Point defects in crystals that contain scandium compared by change in volume per atom, distance to the site's neighbours and density of states near the Fermi level

Below are the change in volume per atom, distance to the site's neighbours and density of states near the Fermi level of 11 point defects in crystals that contain scandium. All values come from PBE calculations run in VASP 6.6.1.

| crystal | crystal structure | defect | change in volume (%) | mean distance to neighbours (Å) | DOS within 0.4 eV of the Fermi level (states/eV per atom) |
|---|---|---|---|---|---|
| Sc4Ir7Si6 | Im-3m | Al-doped, cell of 34 atoms | 0.47 | 2.5947 | 0.45 |
| YbScSi2 | Amm2 | 6.25% Ga, +0.75% biaxial strain in the (100) plane | 0.43 | 2.4931 | 0.58 |
| ScHfCN | R3m | 25% O | -0.09 | 2.3333 | 0.12 |
| ScCd3 | P6_3/mmc | Zr-doped, cell of 24 atoms | -0.29 | 3.1316 | 0.60 |
| Sc3P2 | P4/m | 6.25% As | 0.47 | 2.8660 | 0.84 |
| ScRh3B | Pm-3m | 12.5% Ti | -0.48 | 2.8457 | 0.51 |
| ScFeGe | P-62m | Ru-doped, cell of 27 atoms | 0.76 | 2.6284 | 0.88 |
| ScAlAs2 | R-3m | 25% S | -1.31 | 2.7401 | 0.38 |
| ScCo3B2 | P6/mmm | 25% C | -1.29 | 1.9893 | 0.52 |
| ScTi3N4 | Pm-3m | In-doped, cell of 32 atoms | 2.38 | 2.2538 | 0.38 |
| ScTaMo4 | F-43m | W-doped, cell of 24 atoms | -0.59 | 3.1292 | 0.57 |

The change in volume per atom is largest for In-doped ScTi3N4 (2.38 %) and smallest for ScAlAs2 with 25% S (-1.31 %). We see no clear link between the density of states near the Fermi level and the change in volume per atom for these crystals.